Listed below are distance to the site's neighbours, change in volume per atom and substitution energy of 10 point defects in crystals that contain indium. All values were calculated with r2SCAN+D3(BJ) using VASP 6.6.1.

```
crystal    crystal structure                      defect  mean distance to neighbours (Å)  change in volume (%)  substitution energy (eV)
GaIn2SeS3               P3m1  Cd-doped, cell of 28 atoms                             2.70                 -0.85                    -0.923
GaInSeS                  R3m  Cl-doped, cell of 32 atoms                             2.73                  0.29                     0.762
GaIn3Se4                P3m1  Pb-doped, cell of 32 atoms                             2.84                  2.46                     1.223
Ga3InSe4                P3m1   P-doped, cell of 32 atoms                             2.33                 -2.12                     1.444
GaInSe2                 P3m1  Bi-doped, cell of 32 atoms                             2.90                  1.46                     2.276
Ga3InS4                 P3m1  Br-doped, cell of 32 atoms                             2.79                  0.60                     0.987
InSe                   P-6m2  Cl-doped, cell of 32 atoms                             2.75                  0.04                     0.525
Zn3In2S6                P3m1  Cu-doped, cell of 33 atoms                             2.29                 -0.37                     0.913
In2SeS                    Pm  Sb-doped, cell of 32 atoms                             2.76                  1.56                     2.195
InSiTe3                P-31m  Sn-doped, cell of 30 atoms                             3.07                  0.20                     0.651
```

Distance to the site's neighbours ranges from 2.29 Å for Cu-doped Zn3In2S6 to 3.07 Å for Sn-doped InSiTe3. Broadly, change in volume per atom rises with distance to the site's neighbours. Sn-doped InSiTe3 and Sb-doped In2SeS go against this tendency. The distance to the site's neighbours of Sn-doped InSiTe3 is 3.07 Å and that of Sb-doped In2SeS is 2.76 Å, but the change in volume per atom of Sn-doped InSiTe3, 0.20 %, is smaller than that of Sb-doped In2SeS, 1.56 %. The defects are neutral, and their energies are for atoms exchanged with the pure elements.